Computed band gap, ionisation energy and electron affinity for films with (11-20) faces that contain nitrogen

The band gap, ionisation energy and electron affinity of 7 films with (11-20) faces that contain nitrogen were computed with HSE06@PBE. GPAW 26.7.0 was used for all runs, and the table shows the results. These calculations start from structures relaxed with a different method, PBE.

| crystal | crystal structure | film | band gap (eV) | ionisation energy (eV) | electron affinity (eV) |
|---|---|---|---|---|---|
| Ca2NCl(11-20) | P-3m1 | 3.6 Å | 1.76 | 3.450 | 1.69 |
| Al5B5Sb2N8(11-20) | – | 7 Å, Sb at the surface | 1.84 | 5.424 | 3.59 |
| AlBN2(11-20) | R3m | 7.2 Å | 3.38 | 5.763 | 2.39 |
| AlGaB2N4(11-20) | P3m1 | 4.3 Å | 2.76 | 5.872 | 3.11 |
| Al5In2N7(11-20) | – | 11 Å, In at the surface | 2.20 | 5.883 | 3.68 |
| ZnSiN2(11-20) | P3m1 | 13.8 Å | 2.30 | 6.001 | 3.70 |
| GaInN2(11-20) | R3m | 10.2 Å | 1.40 | 6.058 | 4.65 |

The ionisation energy ranges from 3.450 eV for Ca2NCl(11-20) to 6.058 eV for GaInN2(11-20). Crystals with a larger electron affinity mostly have a higher ionisation energy as well. An exception to the trend: Al5B5Sb2N8(11-20) has a larger electron affinity than AlBN2(11-20) (3.59 eV against 2.39 eV), but a lower ionisation energy (5.424 eV against 5.763 eV).